## Crystals that contain copper compared by degree of spin polarisation near the Fermi level and density of states near the Fermi level

This table covers 7 crystals that contain copper and gives degree of spin polarisation near the Fermi level and density of states near the Fermi level for each. The values come from PBEsol calculations run in FLEUR. The geometries come from an earlier relaxation with PBE.

| crystal | degree of spin polarisation (%) | DOS within 0.2 eV of the Fermi level (states/eV per atom) |
|---|---|---|
| FeCuP (P-62m) | 2.65 | 0.54 |
| Mn6Cu2CO (P4/mmm) | 12.26 | 0.68 |
| CoCu2Sn (P4/mmm) | 5.22 | 0.71 |
| Fe5Cu3 (I4/mmm) | 46.58 | 0.86 |
| CoCu2Ag (P2/m) | 64.05 | 0.86 |
| Co2NiCu (R-3m) | 68.15 | 1.02 |
| CeZnCu (Imm2) | 53.22 | 2.00 |

The degree of spin polarisation near the Fermi level of Co2NiCu is the highest here, at 68.15 %. That of FeCuP is the lowest, at 2.65 %. Sort the rows by degree of spin polarisation near the Fermi level, and the density of states near the Fermi level mostly rises along with it. Compare Mn6Cu2CO with CoCu2Sn. The degree of spin polarisation near the Fermi level is 12.26 % for Mn6Cu2CO and 5.22 % for CoCu2Sn. The density of states near the Fermi level is 0.68 states/eV per atom and 0.71 states/eV per atom. So Mn6Cu2CO has the higher degree of spin polarisation near the Fermi level and yet the lower density of states near the Fermi level.